Calculations with PET-MAD-S 1.6 in UPET gave the formation energy, density and elastic constant C33 of the 8 crystals that contain nitrogen listed here.

| crystal | formation energy (eV/atom) | density (g/cm³) | C33 (GPa) |
|---|---|---|---|
| Cd2SiGeN4 (P3m1) | -0.01 | 6.167 | 346.28 |
| KWN2F (P4/mmm) | -1.02 | 6.805 | 232.99 |
| TaN (wurtzite) | -0.93 | 12.593 | 665.59 |
| Ga2InSb2N (I-4m2) | 0.14 | 6.017 | 86.39 |
| Al3B2AsN6 (P3m1) | -0.75 | 3.869 | 452.96 |
| Ga3In3As2N4 (P3m1) | -0.07 | 6.223 | 206.10 |
| MoN (WC type) | -0.44 | 9.040 | 511.96 |
| Na4PI2N (P3m1) | -0.85 | 3.139 | 39.66 |

The crystals with the higher density generally also had the higher elastic constant C33. The tendency did not hold for Ga3In3As2N4 and Al3B2AsN6. With a higher density (6.223 g/cm³ against 3.869 g/cm³), Ga3In3As2N4 nevertheless had the lower elastic constant C33 of the two (206.10 GPa against 452.96 GPa). The highest elastic constant C33 was calculated for TaN, at 665.59 GPa, and the lowest elastic constant C33 for Na4PI2N, at 39.66 GPa.